### Calculated bulk modulus, maximum zone-centre phonon frequency without LO shift and transverse speed of sound of crystals that contain tantalum

For 10 crystals that contain tantalum, the bulk modulus, maximum zone-centre phonon frequency without LO shift and transverse speed of sound were calculated with SevenNet-0 using SevenNet 0.13.0, and the results are given in the following table.

| crystal | structure | bulk modulus (GPa) | max. phonon at Γ, no LO shift (cm⁻¹) | transverse speed of sound (km/s) |
|---|---|---|---|---|
| Ta2VCN2 | P3m1 | 273 | 590.58 | 2.798 |
| HfTa2V4N7 | C2/m | 273 | 538.11 | 2.616 |
| TaWMo2 | Heusler | 253 | 141.54 | 1.785 |
| TaNbW4 | F-43m | 247 | 223.47 | 1.864 |
| TaNbRuO6 | C2/m | 220 | 724.53 | 2.884 |
| TaWMo2P4 | Cm | 216 | 370.18 | 2.562 |
| TaNbO4 | Pmn2_1 | 195 | 593.84 | 2.963 |
| Mg2TaN3 | C2/m | 179 | 628.57 | 3.400 |
| TaNbV2O8 | C222 | 151 | 811.37 | 2.760 |
| NaLiTa2O6 | Cmmm | 139 | 882.72 | 3.802 |

With almost the same maximum zone-centre phonon frequency without LO shift (590.58 cm⁻¹ against 593.84 cm⁻¹), Ta2VCN2 and TaNbO4 still differed markedly in bulk modulus (273 GPa against 195 GPa). The table showed a tendency for the bulk modulus to be lower in crystals where the maximum zone-centre phonon frequency without LO shift was higher. This tendency did not hold for Ta2VCN2 and TaNbW4. Although Ta2VCN2 had the higher maximum zone-centre phonon frequency without LO shift (590.58 cm⁻¹ against 223.47 cm⁻¹), its bulk modulus of 273 GPa was higher than the 247 GPa of TaNbW4. A mean bulk modulus of 176 GPa was found for the 4 crystals that contain oxygen, against 240 GPa for the rest.

Calculations of this type could not tell whether each of the crystals was possible to make, and a number of them existed only on paper.